**Maximum gap near the Fermi level and defect formation energy for point defects in crystals that contain bromine**

The data set covers 7 point defects in crystals that contain bromine. For each crystal it gives maximum gap near the Fermi level and defect formation energy, calculated with r2SCAN+D3(BJ) using VASP.

```
crystal,crystal structure,defect,max. gap near the Fermi level (eV),defect formation energy (eV)
ZrBrN,Pmmn,"N vacancy, cell of 23 atoms",1.51,4.2
NaBiAsBr,R3m,"Br vacancy, cell of 27 atoms",0.52,3.3
H6C6Br3N,P2_1/m,"H vacancy (site 3 of 5), cell of 31 atoms",2.28,2.7
BeBr2,Ibam,"Be interstitial, cell of 31 atoms",4.12,2.6
BiSBr,Pnma,"S vacancy, cell of 23 atoms",1.82,1.8
BiBrO,P4/nmm,"O interstitial, cell of 25 atoms",2.48,0.8
Mo2SBr2,Cmcm,"O interstitial, cell of 31 atoms",1.09,0.7
```

The maximum gap near the Fermi level ranges from 0.52 eV for the Br vacancy in NaBiAsBr to 4.12 eV for the Be interstitial in BeBr2. The defect formation energies and the maximum gaps near the Fermi level in this table are not clearly related.

The defects here are neutral. Atoms are exchanged with the pure elements in computing their energies.